The table lists the elastic constant C33, shear modulus and mean nearest-neighbour distance of 12 crystals that contain tin, calculated with PBE in CP2K.

| crystal | structure | C33 (GPa) | shear modulus (GPa) | mean nearest-neighbour distance (Å) |
|---|---|---|---|---|
| LaIn2Sn | P4/mmm | 75 | 24.3 | 3.34 |
| NaSnSb | P4/nmm | 31 | 2.5 | 3.12 |
| LaPt2Sn | P4/mmm | 137 | 23.8 | 3.07 |
| InAuSn2 | P-3m1 | 38 | 11.8 | 2.94 |
| CdSnSeS | P4/mmm | 121 | 27.7 | 2.88 |
| Ge3Sn2Pb3 | P3m1 | 66 | 15.1 | 2.77 |
| SiSn2Pb | R3m | 72 | 20.3 | 2.73 |
| SiSn2Pb | P3m1 | 81 | 20.7 | 2.71 |
| SiSn | P-3m1 | 108 | 22.0 | 2.58 |
| Ge7Sn | P3m1 | 124 | 37.3 | 2.53 |
| ZrSnPb2O6 | P4/mmm | 259 | 78.5 | 2.25 |
| SiSnC2 | I-42d | 275 | 130.3 | 1.98 |

The values of shear modulus span from 130.3 GPa for SiSnC2 down to 2.5 GPa for NaSnSb. The shear modulus and the elastic constant C33 tend to rise together across the table. An exception appears when LaIn2Sn is compared with SiSn. With a shear modulus of 24.3 GPa against 22.0 GPa, LaIn2Sn has the higher shear modulus, while its elastic constant C33 (75 GPa) is lower than that of SiSn (108 GPa). The tendency likewise fails for CdSnSeS and LaPt2Sn. With 27.7 GPa, CdSnSeS exceeds LaPt2Sn (23.8 GPa) in shear modulus, yet the elastic constant C33 of CdSnSeS (121 GPa) is lower than that of LaPt2Sn (137 GPa).